Crystals with the Heusler structure, Drude plasma energy and minimum optical phonon frequency from calculation

For 9 crystals with the Heusler structure, Drude plasma energy and minimum optical phonon frequency were computed at the PBE level using VASP and are summarized in the table.

```
crystal,Drude plasma energy (eV),min. optical phonon at Γ (cm⁻¹)
NbWMo2,7.5,180.74
MgInAg2,7.5,79.46
Al2CuRh,7.2,129.06
Al2NiCu,7.1,136.83
LuInAu2,6.7,68.86
YInAu2,6.2,66.15
Al2NiW,5.6,154.76
Al2NiMo,5.5,176.99
TaPtRu2,5.0,101.03
```

The data give no consistent trend linking Drude plasma energy to minimum optical phonon frequency.